Debye temperature, formation energy and longitudinal speed of sound of crystals that contain iron, calculated values

This entry collects the Debye temperature, formation energy and longitudinal speed of sound of 7 crystals that contain iron. The values are results of PET-OMat-S calculations performed with UPET.

```
crystal            elastic Debye temperature (K)  formation energy (eV/atom)  longitudinal speed of sound (km/s)
CrFeC2 (P-6m2)                             618.4                        0.26                                 8.0
Al2FeCo3 (P-3m1)                           559.3                       -0.43                                 6.8
AlFe2Re (Heusler)                          351.6                       -0.11                                 5.4
TaMnFe (Amm2)                              359.6                       -0.25                                 5.0
FeCo3 (P-3m1)                              374.3                        0.04                                 4.9
FeCoNi4Pt3 (Cm)                            358.9                       -0.12                                 4.2
In6FeOs (Pmn2_1)                           267.5                        0.03                                 4.0
```

Taken as a whole, the table shows a higher longitudinal speed of sound for crystals whose Debye temperature is higher. The tendency does not hold for FeCo3 and AlFe2Re. With a Debye temperature of 374.3 K, FeCo3 lies above AlFe2Re at 351.6 K, yet the longitudinal speed of sound of FeCo3 is lower, with 4.9 km/s against 5.4 km/s.